Calculated longitudinal speed of sound, transverse speed of sound and volume per atom for 6 crystals of three elements (CHGNet 0.3.0+D3(BJ), the chgnet package). Mean atomic masses were taken from the formulae and are not outputs of the runs.

| crystal | longitudinal speed of sound (km/s) | transverse speed of sound (km/s) | volume per atom (Å³) | mean atomic mass (u) |
|---|---|---|---|---|
| Zn2SeS (R3m) | 4.684 | 1.8 | 21.068 | 60 |
| HfWO5 (Cc) | 4.331 | 2.4 | 12.489 | 63 |
| Mg2SeS (R3m) | 4.279 | 1.3 | 23.972 | 40 |
| Cd4TeS3 (P-43m) | 3.482 | 1.2 | 27.489 | 84 |
| Cd4Te3S (P-43m) | 3.098 | 0.5 | 32.118 | 108 |
| Hg2SeS (R3m) | 2.899 | 1.1 | 27.503 | 128 |

Where the longitudinal speed of sound is higher, the volume per atom tends to be smaller. Against the trend, Zn2SeS has a volume per atom of 21.068 Å³, larger than the 12.489 Å³ of HfWO5, even though its longitudinal speed of sound of 4.684 km/s is higher than the 4.331 km/s of HfWO5. Zn2SeS has the highest longitudinal speed of sound, at 4.684 km/s. Hg2SeS has the lowest, at 2.899 km/s.